Here are 19 crystals that contain tin with their volume per atom and elastic constant C12. The values come from PET-OMAD-S calculations run in UPET. Mean atomic mass comes from the formula alone, not from the calculations.

```
crystal               volume per atom (Å³)  mean atomic mass (u)  C12 (GPa)
SnO2 (Pa-3)                         11.121                  50.2     141.86
Ni3Sn (Cu3Au type)                  12.424                  73.7     131.08
Si3Sn2C5 (R3m)                      12.514                  38.2      96.59
NbSi2SnC2 (P3m1)                    14.664                  48.6     158.56
GeSn4C5 (R3m)                       15.545                  60.8     107.84
Nb6SnPb (Pm-3)                      18.445                 110.4     107.06
GeSn2C (R3m)                        21.613                  80.5      46.96
CuAu5Sn6 (R-3)                      21.826                 146.7      72.64
GaAuSnS4 (I-4)                      22.920                  73.4      23.75
LiInSn (P6_3/mmc)                   23.037                  80.2      58.84
Zn2Sn2TeSe3 (P4/mmm)                23.453                  91.6      34.15
Si3Ge9Sn4 (P3m1)                    24.986                  75.8      39.55
NaSn (P4/mmm)                       25.240                  70.8      21.99
AgSnAs (P4_2/mmc)                   25.291                 100.5      32.53
Si3Ge2Sn3 (R3m)                     25.850                  73.2      39.04
CdSnSbP (R3m)                       29.749                  96.0      54.77
KSnP (P6_3/mmc)                     30.545                  62.9      61.50
Sn2SbBr (P-6m2)                     30.836                 109.8      29.70
SiSn7 (P-43m)                       32.653                 107.4      35.20
```

Of all the crystals here, NaSn has the lowest elastic constant C12, 21.99 GPa, and NbSi2SnC2 the highest, 158.56 GPa. Crystals with a larger volume per atom mostly have a lower elastic constant C12, though not in every case. Compare KSnP and GaAuSnS4: KSnP has a volume per atom of 30.545 Å³ and GaAuSnS4 one of 22.920 Å³, so KSnP has the larger volume per atom. Its elastic constant C12 is higher, though: 61.50 GPa for KSnP, 23.75 GPa for GaAuSnS4. Mean elastic constant C12: 102.49 GPa for the 4 crystals that contain carbon, 58.91 GPa for all others.